We calculated the band gap and volume per atom of 9 crystals of space group P3m1 with MS2, using VASP 6.6.1. The results are shown in the table below. The mean atomic mass is not a result of the calculations. It follows directly from the chemical formula.

| crystal | band gap (eV) | mean atomic mass (u) | volume per atom (Å³) |
|---|---|---|---|
| HgPb5Te3S3 | 0.2 | 142.96 | 37.215 |
| HgCdSe2 | 0.0 | 117.74 | 29.006 |
| Ge5Sn3 | 0.0 | 89.91 | 27.195 |
| SiGe6Sn5 | 0.0 | 88.12 | 27.352 |
| Al2InSb2As | 0.2 | 81.20 | 28.798 |
| Al5NiCuPt2 | 0.0 | 71.92 | 16.131 |
| Al2BSb2As | 0.4 | 63.87 | 23.398 |
| LaYO3 | 4.3 | 55.16 | 14.845 |
| MgGeN2 | 0.3 | 31.24 | 12.049 |

- In this table, a higher mean atomic mass mostly comes with a larger volume per atom. We should read this as a tendency, since not every pair of crystals follows it.
- One exception is given by Ge5Sn3 and Al2InSb2As, with values of mean atomic mass of 89.91 u and 81.20 u and values of volume per atom of 27.195 Å³ and 28.798 Å³. Here the crystal with the higher mean atomic mass, Ge5Sn3, has the smaller volume per atom.
- The crystal with the largest volume per atom is HgPb5Te3S3 (37.215 Å³), and the one with the smallest volume per atom is MgGeN2 (12.049 Å³).